### Films with (100) faces that contain nitrogen compared by work function and surface energy

This table covers 10 films with (100) faces that contain nitrogen. It shows work function and surface energy. Each value is a PBEsol result from VASP 6.6.1.

| crystal | crystal structure | film | work function (eV) | surface energy (J/m²) |
|---|---|---|---|---|
| AlGa2As2N(100) | I-4m2 | 7.5 Å | 4.8 | 0.6 |
| LaNiBN(100) | P4/nmm | 3.7 Å | 2.8 | 1.6 |
| AlIn2BN4(100) | I-4 | 4.6 Å | 4.2 | 1.7 |
| TaWN2(100) | Imm2 | 7.2 Å | 4.6 | 2.7 |
| ZrHfN2(100) | Pmmn | 6.3 Å | 3.9 | 2.8 |
| VWN2(100) | Imm2 | 8.4 Å | 4.5 | 2.9 |
| Ti5MoN6(100) | C2/m | 4.5 Å | 3.4 | 3.0 |
| Sc3In2N5(100) | C2/m | 4.7 Å | 4.0 | 3.0 |
| Hf5NbN6(100) | C2/m | 9.5 Å | 3.7 | 3.0 |
| Ta2CN(100) | Imm2 | 6.0 Å | 4.4 | 3.2 |

Knowing the work function of a crystal here does not help predict its surface energy. Ta2CN(100) has the highest surface energy in the table, at 3.2 J/m². AlGa2As2N(100) has the lowest surface energy, at 0.6 J/m².